The ionisation energy, minimum direct gap and electron affinity of 18 sheets that contain selenium were calculated with r2SCAN+D4, using VASP 6.6.1, and are given in the table. Relaxation of the structures was done earlier, with PBE+D3(BJ).

| crystal | form | ionisation energy (eV) | minimum direct gap (eV) | electron affinity (eV) |
|---|---|---|---|---|
| BiSb3Te4Se2 | single layer | 5.1 | 1.2 | 4.178 |
| Sb2Se3 | 3 layers | 5.1 | 1.1 | 4.191 |
| BiSb3Te3Se3 | single layer | 5.2 | 0.8 | 4.654 |
| Bi4Te5Se | 2 layers | 5.2 | 0.7 | 4.460 |
| Bi2Sb4Te6Se3 | single layer | 5.2 | 1.2 | 4.234 |
| As2Se3 | 2 layers | 5.3 | 1.0 | 4.386 |
| Bi2Sb4Te3Se6 | 2 layers | 5.3 | 0.7 | 4.647 |
| GaSe | 4 layers | 5.5 | 1.6 | 3.923 |
| InBiTeSe2 | single layer | 5.5 | 0.7 | 4.824 |
| Bi2Se3 | 3 layers | 5.7 | 0.6 | 5.042 |
| In3TeSeS | 2 layers | 5.7 | 1.5 | 4.322 |
| BiSbTeSe2 | single layer | 5.8 | 1.4 | 4.578 |
| Bi4Se5S | 2 layers | 5.8 | 0.7 | 5.043 |
| Ga2SeS | 2 layers | 5.9 | 2.2 | 3.678 |
| Al2SeS | parallel, Se over S | 6.1 | 2.9 | 4.025 |
| Bi2TeSe2 | single layer | 6.2 | 1.7 | 4.631 |
| In2SeS | 2 layers | 6.2 | 1.6 | 4.646 |
| InSe | single layer | 6.3 | 2.2 | 4.197 |

Minimum direct gap spans from 0.6 eV for Bi2Se3 to 2.9 eV for Al2SeS. On the whole, minimum direct gap runs against electron affinity: the larger the electron affinity, the smaller the minimum direct gap, with exceptions.

One exception: the electron affinity of Bi2TeSe2 is larger than that of Sb2Se3, 4.631 eV against 4.191 eV, yet its minimum direct gap, 1.7 eV, is larger than 1.1 eV. A further exception is In2SeS versus BiSb3Te4Se2. Despite the larger electron affinity of In2SeS, 4.646 eV against 4.178 eV, its minimum direct gap is larger, 1.6 eV against 1.2 eV.